Calculated lattice parameter a, density and lattice parameter b for crystals of space group Ccce

I ran LDA calculations in VASP 6.6.1 for 9 crystals of space group Ccce, and the table collects the resulting lattice parameter a, density and lattice parameter b. The mean atomic mass in the table follows from the formula alone, not from any calculation.

```
crystal  a (Å)  mean atomic mass (u)  density (g/cm³)  b (Å)
Cd4Pt     6.02                 128.9             9.62  12.27
InSn4     6.44                 117.9             7.30  12.26
PtSb4     6.31                 136.4             9.29  12.06
PtPb4     6.63                 204.8            12.95  11.95
AuSn4     6.50                 134.4             9.20  11.67
Al4Pt     5.54                  60.6             5.85  11.45
PdSn4     6.38                 116.3             8.39  11.43
PtSn4     6.38                 134.0             9.68  11.35
PtSi4     5.53                  61.5             6.81   9.79
```

The mean atomic mass and the lattice parameter a largely move in step: the higher the one, the larger the other, as a rule. PtSb4 and InSn4 break the pattern. With 136.4 u, PtSb4 has the higher mean atomic mass (against 117.9 u for InSn4), while its lattice parameter a of 6.31 Å is smaller than the 6.44 Å of InSn4.

The lattice parameters a range from 5.53 Å for PtSi4 up to 6.63 Å for PtPb4. Averaging the lattice parameter a gives 6.42 Å for the 4 crystals that contain tin and 6.01 Å for all the others.